## A table of crystals that contain molybdenum with their volume per atom and formation energy

Below are the volume per atom and formation energy of 15 crystals that contain molybdenum. We calculated them with r2SCAN, using VASP.

```
crystal     structure  volume per atom (Å³)  formation energy (eV/atom)
Nb3W2Mo2         Fmm2                 16.67                     -0.0304
TaWMo            Amm2                 16.45                     -0.1179
TiMo             R-3m                 16.20                      0.2009
TiNbMo4          P2/m                 16.03                     -0.1038
TiMo3            Cmmm                 15.78                     -0.0604
AgPt2IrMo4       Pmm2                 15.27                     -0.1039
PtIrRuMo3        Amm2                 14.87                     -0.1254
TiMoSi4          P2/c                 13.66                     -0.4486
NbV8MoSi6       I-42m                 13.43                     -0.5466
Hf2WMoO10          Pm                 12.84                     -2.7891
Ti2Mo2CN         Imm2                 12.65                     -0.6957
Zr3WMo2N6        P3m1                 11.20                     -0.9183
Ta2VMoO6           R3                 11.05                     -2.3764
WMo2N3          P-3m1                 10.05                     -0.4315
Ti3Mo5N8         Pmm2                  9.88                     -1.0427
```

Of all the crystals here, Nb3W2Mo2 has the largest volume per atom: 16.67 Å³. At the other end sits Ti3Mo5N8, with 9.88 Å³. On the whole, a crystal with a larger volume per atom also has a higher formation energy. This is a tendency, not a law. Compare Hf2WMoO10 and WMo2N3. Hf2WMoO10 has the larger volume per atom, 12.84 Å³ against 10.05 Å³. But its formation energy, -2.7891 eV/atom, is lower than the -0.4315 eV/atom of WMo2N3. The mean volume per atom is 10.95 Å³ for the 4 crystals that contain nitrogen, and 14.75 Å³ for the rest. Compare Hf2WMoO10 and Ti2Mo2CN. The volume per atom is nearly equal, 12.84 Å³ against 12.65 Å³, but the formation energy is not: -2.7891 eV/atom for Hf2WMoO10, -0.6957 eV/atom for Ti2Mo2CN.